The table lists the density and volume per atom of 7 crystals that contain nickel. All values were calculated with PBE in the unnamed code.

```json
[
  {"crystal": "Be3NiS4 (P-43m)", "density (g/cm³)": 2.96, "volume per atom (Å³)": 15.0},
  {"crystal": "Ni2Ir (antifluorite)", "density (g/cm³)": 11.50, "volume per atom (Å³)": 14.9},
  {"crystal": "FeNi2 (fluorite)", "density (g/cm³)": 7.25, "volume per atom (Å³)": 13.2},
  {"crystal": "Al4Co3Ni (Pmmm)", "density (g/cm³)": 6.06, "volume per atom (Å³)": 11.8},
  {"crystal": "NiSi (R-3m)", "density (g/cm³)": 6.24, "volume per atom (Å³)": 11.6},
  {"crystal": "NiSi (P4/mmm)", "density (g/cm³)": 6.36, "volume per atom (Å³)": 11.3},
  {"crystal": "NiH3 (Cu3Au type)", "density (g/cm³)": 5.42, "volume per atom (Å³)": 4.7}
]
```

Knowing the volume per atom of a crystal in this table says little about its density. Dividing the mean atomic mass by the volume per atom yields the density. The factor 1.6605 converts u/Å³ to g/cm³. The volume per atom is almost identical for Be3NiS4 (15.0 Å³) and Ni2Ir (14.9 Å³). The density, by contrast, is 2.96 g/cm³ for Be3NiS4 and 11.50 g/cm³ for Ni2Ir. Across the table, the volume per atom is largest for Be3NiS4 and smallest for NiH3. The two values are 15.0 Å³ and 4.7 Å³.